**Crystals with the bcc structure: density and lattice parameter a**

Below you will find 8 crystals with the bcc structure, each with its density and lattice parameter a. These numbers were calculated, not measured: the method is RPBE+D4, and the program is VASP 6.6.1.

```
crystal,density (g/cm³),a (Å)
Fe,8.36,2.810
V,6.37,2.983
Ti,4.62,3.251
Au,18.94,3.257
Li,0.57,3.441
Sb,7.90,3.713
Sn,7.57,3.734
Pb,11.36,3.927
```

The largest lattice parameter a belongs to Pb (3.927 Å), and the smallest to Fe (2.810 Å). The lattice parameter a does not follow the density in any clear way for these crystals.